## Calculated mean nearest-neighbour distance and minimum direct gap for crystals of three elements

Using PBE in CP2K 2026.2, the mean nearest-neighbour distance and minimum direct gap were calculated for 10 crystals of three elements, and the results are tabulated below. Mean atomic masses are given for reference and follow from the formulae.

| crystal | structure | mean nearest-neighbour distance (Å) | mean atomic mass (u) | minimum direct gap (eV) |
|---|---|---|---|---|
| Ba2HfO4 | I4/mmm | 2.2774 | 73.88 | 3.748 |
| InTlSe2 | I4/mcm | 2.8663 | 119.29 | 0.695 |
| YGa3O6 | R3 | 1.9920 | 39.41 | 2.812 |
| ZnCd3S4 | P-43m | 2.4567 | 66.36 | 1.135 |
| YAl3N4 | R-3m | 2.1255 | 28.23 | 1.512 |
| ScCuF4 | R-3m | 2.1491 | 30.75 | 0.746 |
| Si3PbO8 | Cmmm | 1.8345 | 34.95 | 1.418 |
| HfCdO3 | Pnma | 2.1276 | 67.78 | 2.309 |
| NaNbN2 | R-3m | 2.2236 | 35.98 | 1.299 |
| Ge2Se3S | C2 | 2.3382 | 69.04 | 1.767 |

As a tendency, a larger mean nearest-neighbour distance goes with a higher mean atomic mass. For ScCuF4 and YGa3O6 the order is different: ScCuF4 has the larger mean nearest-neighbour distance (2.1491 Å versus 1.9920 Å), while its mean atomic mass (30.75 u) is lower than that of YGa3O6 (39.41 u).